Here we turn to 14 crystals of space group Imm2. Their density and transverse speed of sound, as listed in the table, come from calculations with PET-OMat-S performed in UPET. Unlike the other columns, the mean atomic mass requires no calculation, since it is fixed by the formula. These results do not settle whether every crystal in the list can be made, and some of them have been described only on paper.

| crystal | density (g/cm³) | mean atomic mass (u) | transverse speed of sound (km/s) |
|---|---|---|---|
| NiPtW | 17.28 | 146 | 2.5 |
| Hg3Te2Se | 7.44 | 156 | 1.4 |
| AlCuPt | 11.45 | 95 | 2.2 |
| TiNb3N2 | 7.17 | 59 | 3.0 |
| Hf2TiCN2 | 10.86 | 74 | 3.8 |
| TaNbCrC3 | 9.39 | 60 | 4.0 |
| AlGa2Sb2As | 4.83 | 81 | 2.5 |
| Ga2InAs2P | 4.89 | 73 | 2.6 |
| GeSn3C2 | 6.22 | 75 | 2.7 |
| Al2InSbAs2 | 4.43 | 73 | 2.5 |
| Ge5SnPb4 | 6.65 | 131 | 1.8 |
| AlCo2Cu2 | 7.67 | 54 | 2.8 |
| HfTiVN3 | 8.66 | 53 | 3.8 |
| CrFeTe2 | 7.19 | 91 | 2.0 |

The table shows a general tendency for the mean atomic mass to decrease with increasing transverse speed of sound, even if individual crystals depart from it. Counter to this trend, the transverse speed of sound of NiPtW (2.5 km/s) is higher than that of CrFeTe2 (2.0 km/s), and yet the mean atomic mass of NiPtW (146 u) is higher than that of CrFeTe2 (91 u).